Values of linear thermal expansion coefficient at 300 K, bulk modulus and formation energy calculated for crystals of two elements

Listed below are the linear thermal expansion coefficient at 300 K, bulk modulus and formation energy of 12 crystals of two elements, as calculated with PET-OMAD-S using UPET.

```
crystal,linear thermal expansion at 300 K (×10⁻⁶/K),bulk modulus (GPa),formation energy (eV/atom)
PdIr3 (Cu3Au type),9.30,329,0.1641
Cu3Ir (Cu3Au type),12.64,195,0.1252
SnPb (P4/mmm),27.63,48,0.0968
WMo (Cmmm),5.20,278,0.0001
Ti2Ag (I4/mmm),11.38,104,-0.0771
RuB2 (Fddd),3.95,293,-0.2017
RbBi2 (cubic Laves),25.75,30,-0.3324
TaSi2 (P6_222),7.67,179,-0.5817
TiSi2 (Cmcm),9.52,133,-0.6700
HfRu (CsCl type),6.73,196,-0.7764
ScPd3 (Cu3Au type),9.97,147,-0.8642
VN (WC type),5.58,310,-1.4139
```

In general, a higher bulk modulus is accompanied by a smaller linear thermal expansion coefficient at 300 K. Counter to this tendency, the linear thermal expansion coefficient at 300 K of PdIr3 (9.30 ×10⁻⁶/K) is larger than that of WMo (5.20 ×10⁻⁶/K), even though the bulk modulus of PdIr3 is higher (329 GPa vs 278 GPa).